Calculated volume per atom and elastic constant C11 of crystals of three elements

The following 8 crystals of three elements are shown with volume per atom and elastic constant C11. The calculations used PBEsol and were run in VASP.

| crystal | volume per atom (Å³) | C11 (GPa) |
|---|---|---|
| Nb2Cd2O7 (Fd-3m) | 12.67 | 259.11 |
| Y3AlN4 (Pm-3m) | 13.24 | 345.53 |
| KZnF3 (cubic perovskite) | 13.37 | 138.03 |
| PdMoSi2 (P4/mmm) | 13.74 | 260.39 |
| ScTi2N (P6_3/mmc) | 14.63 | 248.70 |
| Mg2CdAg (Heusler) | 18.92 | 70.53 |
| HfTeF2 (P4/mmm) | 23.04 | 231.00 |
| GeSn2Pb (P-4m2) | 33.10 | 69.35 |

The elastic constant C11 is highest for Y3AlN4 (345.53 GPa) and lowest for GeSn2Pb (69.35 GPa). The volume per atom and the elastic constant C11 tend to run opposite. A larger volume per atom usually comes with a lower elastic constant C11. One exception is ScTi2N against KZnF3. ScTi2N has the larger volume per atom (14.63 Å³ against 13.37 Å³), but its elastic constant C11 is higher: 248.70 GPa against 138.03 GPa. The volume per atom of Y3AlN4 (13.24 Å³) is close to that of KZnF3 (13.37 Å³). The elastic constant C11, though, is 345.53 GPa for Y3AlN4 and 138.03 GPa for KZnF3.